Using SIESTA at the PBEsol level, the band gap, density and mean nearest-neighbour distance were computed for 11 crystals that contain oxygen, and the table below reports them. No calculation is needed for the mean atomic mass, since it follows from the formula alone.

```json
[
  {"crystal": "Li2CuO2 (Immm)", "mean atomic mass (u)": 21.88, "band gap (eV)": 0.00, "density (g/cm³)": 3.679, "mean nearest-neighbour distance (Å)": 1.941},
  {"crystal": "Al3GaO6 (Cm)", "mean atomic mass (u)": 24.67, "band gap (eV)": 3.64, "density (g/cm³)": 4.169, "mean nearest-neighbour distance (Å)": 1.809},
  {"crystal": "Mg3ZnO4 (I4/mmm)", "mean atomic mass (u)": 25.29, "band gap (eV)": 2.52, "density (g/cm³)": 4.391, "mean nearest-neighbour distance (Å)": 2.113},
  {"crystal": "Sr2CuO3 (Immm)", "mean atomic mass (u)": 47.80, "band gap (eV)": 0.00, "density (g/cm³)": 5.545, "mean nearest-neighbour distance (Å)": 2.129},
  {"crystal": "Ba3SrNb2O9 (P-3m1)", "mean atomic mass (u)": 55.29, "band gap (eV)": 2.88, "density (g/cm³)": 5.929, "mean nearest-neighbour distance (Å)": 2.168},
  {"crystal": "ZnO (P6_3/mmc)", "mean atomic mass (u)": 40.69, "band gap (eV)": 1.00, "density (g/cm³)": 6.058, "mean nearest-neighbour distance (Å)": 1.987},
  {"crystal": "KTaO3 (R3m)", "mean atomic mass (u)": 53.61, "band gap (eV)": 2.00, "density (g/cm³)": 7.044, "mean nearest-neighbour distance (Å)": 2.153},
  {"crystal": "ZnRh2O4 (spinel)", "mean atomic mass (u)": 47.89, "band gap (eV)": 0.85, "density (g/cm³)": 7.233, "mean nearest-neighbour distance (Å)": 2.011},
  {"crystal": "BaCaTa2O6 (P4/mmm)", "mean atomic mass (u)": 63.53, "band gap (eV)": 0.00, "density (g/cm³)": 8.073, "mean nearest-neighbour distance (Å)": 2.167},
  {"crystal": "La2HfPbO6 (P4/mmm)", "mean atomic mass (u)": 75.95, "band gap (eV)": 0.00, "density (g/cm³)": 8.245, "mean nearest-neighbour distance (Å)": 2.254},
  {"crystal": "HfTiO2 (P-6)", "mean atomic mass (u)": 64.59, "band gap (eV)": 0.00, "density (g/cm³)": 9.543, "mean nearest-neighbour distance (Å)": 2.081}
]
```

The highest density in this set belongs to HfTiO2 (9.543 g/cm³), and the lowest density belongs to Li2CuO2 (3.679 g/cm³). As a broad tendency, the crystals with a higher mean atomic mass are also the ones with a higher density, though not in every case. A counterexample appears with Ba3SrNb2O9 and ZnRh2O4: with 55.29 u against 47.89 u, Ba3SrNb2O9 has the higher mean atomic mass, and still its density is lower, at 5.929 g/cm³ compared with 7.233 g/cm³. That Ba3SrNb2O9 is less dense than ZnRh2O4 while having the heavier atoms is explained entirely by the space per atom. In Ba3SrNb2O9 it is 15.49 Å³, in ZnRh2O4 it is 10.99 Å³, and density is the mean atomic mass over the volume per atom. The band gaps obtained here with PBEsol are usually below those found by measurement.